For 9 crystals of three elements I calculated the density and volume per atom with PBEsol, using SIESTA, and collected the results below.

```
crystal	structure	density (g/cm³)	volume per atom (Å³)
Ti2AlCu	Pmmm	5.237	14.8
ZrCoF6	Fm-3m	3.400	16.1
TaRuSb	half-Heusler	11.555	19.3
CsLi2Sb	Heusler	4.070	27.4
Cd5Te4S	R3m	5.664	32.4
Hf4Si3Ge	P2/m	10.345	17.5
MoSnS4	Cmmm	4.513	21.0
TiCrC	R3m	5.580	11.1
BaBe3O4	P-62c	4.396	10.8
```

Within this table, knowing the volume per atom doesn't help much in guessing the density. For reference: density equals mean atomic mass over volume per atom. Taking u and Å³ and multiplying by 1.6605 converts the result to g/cm³.